## Band gaps of crystals of four elements

We report here the band gaps of 10 crystals of four elements, as calculated at the HSE06@PBE level in GPAW. Structural relaxation had been performed separately, using PBEsol, before the properties were calculated. It should be borne in mind that the mean atomic mass is determined by the formula and not by the calculations. Calculations of this kind do not show whether all of these crystals can be made, and some of them exist only on paper.

```
crystal,structure,band gap (eV),mean atomic mass (u)
PbSbAsO6,P312,3.22,56
LiTaSiO5,C2/c,5.74,37
Al2CdTe2Se2,P1,1.18,83
Cs4AgRhC4,P-3m1,1.64,79
Al3Ga2AsP4,Cm,2.21,42
SiGe2SnO8,Pm,3.61,35
Ba2InSbO6,R-3,2.56,61
Y2TaNbO8,C2,5.65,48
K4ZnAsP,R3m,1.52,47
Al2GaInSe6,R3,0.96,71
```

Broadly speaking, the band gap and the mean atomic mass move in opposite directions: where the former is larger, the latter is usually lower. Ba2InSbO6 and K4ZnAsP depart from this pattern: with 2.56 eV against 1.52 eV, Ba2InSbO6 has the larger band gap, yet its mean atomic mass of 61 u is higher than the 47 u found for K4ZnAsP. Of the crystals in the table, 5 contain oxygen. Their mean band gap is 4.16 eV, whereas the remaining crystals average 1.50 eV.